Runs with PBE+D3(BJ) in VASP give the band gaps of 7 crystals that contain potassium shown below. These calculations use structures relaxed earlier with PBEsol. The mean atomic mass is not a calculated result. It follows from the formula.

```
crystal,structure,band gap (eV),mean atomic mass (u)
CsK3,P4/mmm,0.000,62.55
KAuH2O2,Pm,0.000,45.01
K2Be2AsP,P-6m2,0.874,33.69
KAgH2O2,Pm,1.123,30.16
K2MgZnF6,Fm-3m,5.665,28.19
KC,Immm,3.279,25.55
K2PNO6,Pm,3.094,21.92
```

Sorting by mean atomic mass roughly reverses the order by band gap: the higher the mean atomic mass, the smaller the band gap, on the whole. Not every pair follows the rule. The mean atomic mass of K2MgZnF6 is higher than that of K2PNO6, 28.19 u against 21.92 u, yet its band gap, 5.665 eV, is larger than that of K2PNO6, 3.094 eV. Calculations like these leave open whether each crystal can actually be made. Some are purely hypothetical.